### Calculated band gap on the k-point mesh and maximum atomic spin moment of crystals that contain oxygen

The following 10 crystals that contain oxygen were calculated with r2SCAN in VASP 6.6.1, and the table gives their band gap on the k-point mesh and maximum atomic spin moment. The calculations were performed on structures previously relaxed with PBE+U. Zero stands for any gap under 0.1 eV. The mean atomic mass is not a calculated quantity. It follows directly from the chemical formula.

```
crystal       structure  mean atomic mass (u)  gap on the k-point mesh (eV)  max. spin moment of an atom (μB)
CrNi2P2O9          Iba2                  26.8                          0.66                              2.17
SrCr2BiO6            R3                  49.7                          0.00                              2.65
La4Fe2Os4O19       I222                  59.7                          0.00                              3.95
Mg2FeOF4           Cmcm                  24.6                          1.07                              3.66
K2Mn2CoO4          C2/c                  34.6                          0.98                              4.34
Sr5Fe2WO10       I4/mmm                  49.6                          0.00                              3.85
CaAl3NiO7          Cmme                  24.3                          0.82                              0.99
Nb2MnFe2O8         C2/c                  37.0                          0.00                              4.52
Sr4ZrMn3O12        Cmmm                  39.9                          0.00                              2.88
V2CdO5             Pmmn                  36.8                          1.00                              1.01
```

A larger band gap on the k-point mesh mostly goes with a lower mean atomic mass in this set. A counterexample is V2CdO5 against CrNi2P2O9: its band gap on the k-point mesh is larger (1.00 eV against 0.66 eV), but its mean atomic mass of 36.8 u is higher than the 26.8 u of CrNi2P2O9. Splitting the table by whether the crystals contain strontium gives mean band gaps on the k-point mesh of 0.00 eV for those 3 crystals and 0.65 eV for the others.